Computed maximum atomic spin moment and maximum gap near the Fermi level across point defects in crystals that contain oxygen

Using VASP with r2SCAN, the maximum atomic spin moment and maximum gap near the Fermi level were calculated for 14 point defects in crystals that contain oxygen, and the table below gives the values.

| crystal | crystal structure | defect | max. spin moment of an atom (μB) | max. gap near the Fermi level (eV) |
|---|---|---|---|---|
| Li2MnO3 | C2/m | F-doped, cell of 36 atoms | 3.6 | 1.101 |
| MgZnO2 | P3m1 | 8.33% N | 0.5 | 1.205 |
| SnO2 | I4_1/amd | Sn vacancy, cell of 29 atoms | 0.7 | 1.314 |
| ZrHfTi2O8 | Pm | N-doped, cell of 24 atoms | 0.6 | 1.527 |
| SnSiO4 | C222_1 | Bi-doped, cell of 24 atoms | 0.3 | 2.028 |
| YScSi2O7 | C2 | Sb-doped, cell of 33 atoms | 0.2 | 2.069 |
| LaGaO3 | R-3c | Pb-doped, cell of 40 atoms | 0.3 | 2.210 |
| Mg2ZnO3 | P-3m1 | Cu-doped, cell of 54 atoms | 0.6 | 2.430 |
| TiO2 | rutile | 6.25% Br | 0.2 | 2.493 |
| Ba2HfTiO6 | P4mm | H interstitial, cell of 31 atoms | 0.5 | 2.598 |
| Li2O | antifluorite | 6.25% Cd | 0.2 | 3.269 |
| CaSnO3 | R-3 | Ga-doped, cell of 40 atoms | 0.1 | 3.747 |
| Si3GeO8 | P2/m | Si vacancy (site 1 of 2), cell of 47 atoms | 0.5 | 4.461 |
| ZrHfGe2O8 | I-4 | Ga-doped, cell of 24 atoms | 0.1 | 4.641 |

In most cases, a crystal with a larger maximum atomic spin moment has a smaller maximum gap near the Fermi level. The Si vacancy in Si3GeO8 and Sb-doped YScSi2O7 run against this tendency: the maximum atomic spin moment of the Si vacancy in Si3GeO8 is larger (0.5 μB against 0.2 μB), yet its maximum gap near the Fermi level is larger (4.461 eV against 2.069 eV).